Crystals that contain aluminium, with calculated elastic constant C12, heat capacity at 300 K and longitudinal speed of sound

For 10 crystals that contain aluminium, the elastic constant C12, heat capacity at 300 K and longitudinal speed of sound given here were computed at the PBEsol level using VASP.

| crystal | C12 (GPa) | isobaric heat capacity at 300 K (J/(K·mol of atoms)) | longitudinal speed of sound (km/s) |
|---|---|---|---|
| AlIn2Sb2P (I-4m2) | 23.8 | 23 | 4.21 |
| Al3BSb4 (P-4m2) | 26.9 | 22 | 4.80 |
| Al3Ag (P-6m2) | 62.0 | 24 | 5.40 |
| AlIn2P3 (P3m1) | 48.6 | 22 | 5.42 |
| Al3Cu2 (P-3m1) | 87.9 | 23 | 6.12 |
| Al3Rh (Cu3Au type) | 112.9 | 23 | 6.36 |
| TiAlCu (I4mm) | 103.9 | 24 | 6.41 |
| AlBP2 (P-4m2) | 32.5 | 19 | 9.03 |
| AlB3P4 (P-43m) | 81.9 | 17 | 9.89 |
| AlN (rock salt) | 167.2 | 16 | 11.76 |

A higher longitudinal speed of sound usually goes with a higher elastic constant C12 in this table. The trend does not hold for AlBP2 and Al3Cu2. Although the longitudinal speed of sound of AlBP2 is higher (9.03 km/s compared with 6.12 km/s), its elastic constant C12 of 32.5 GPa is lower than the 87.9 GPa of Al3Cu2.